# Calculated median optical transition energy, onset of strong absorption and band gap for crystals that contain nitrogen

For 9 crystals that contain nitrogen, the table gives the median optical transition energy, onset of strong absorption and band gap as calculated in VASP at the HSE06 level.

| crystal | structure | median optical transition energy (eV) | onset of absorption above 10 per μm (eV) | band gap (eV) |
|---|---|---|---|---|
| Si5SnN8 | Pm | 11.1 | 5.9 | 4.65 |
| Mg2PN3 | Cmc2_1 | 11.0 | 6.4 | 5.13 |
| ZnSiN2 | Pna2_1 | 10.7 | 6.2 | 4.84 |
| ScB3N4 | P-43m | 10.4 | 4.9 | 4.24 |
| Mg3BN3 | P4/mmm | 9.1 | 4.6 | 1.32 |
| SiC2N4 | Pn-3m | 7.9 | 5.8 | 5.59 |
| Sc3GaN4 | P-43m | 7.5 | 4.4 | 3.29 |
| ScN | zinc blende | 7.4 | 3.8 | 3.64 |
| Al3B3SbP2N3 | P31m | 6.7 | 3.3 | 1.33 |

- There is a tendency for the onset of strong absorption to be higher when the median optical transition energy is higher.
- Si5SnN8 and Mg2PN3 run counter to this tendency. The median optical transition energy of Si5SnN8 (11.1 eV) exceeds that of Mg2PN3 (11.0 eV), whereas the onset of strong absorption of Si5SnN8 (5.9 eV) is lower than that of Mg2PN3 (6.4 eV).
- Si5SnN8 has the highest median optical transition energy in the table, 11.1 eV, and Al3B3SbP2N3 has the lowest median optical transition energy, 6.7 eV.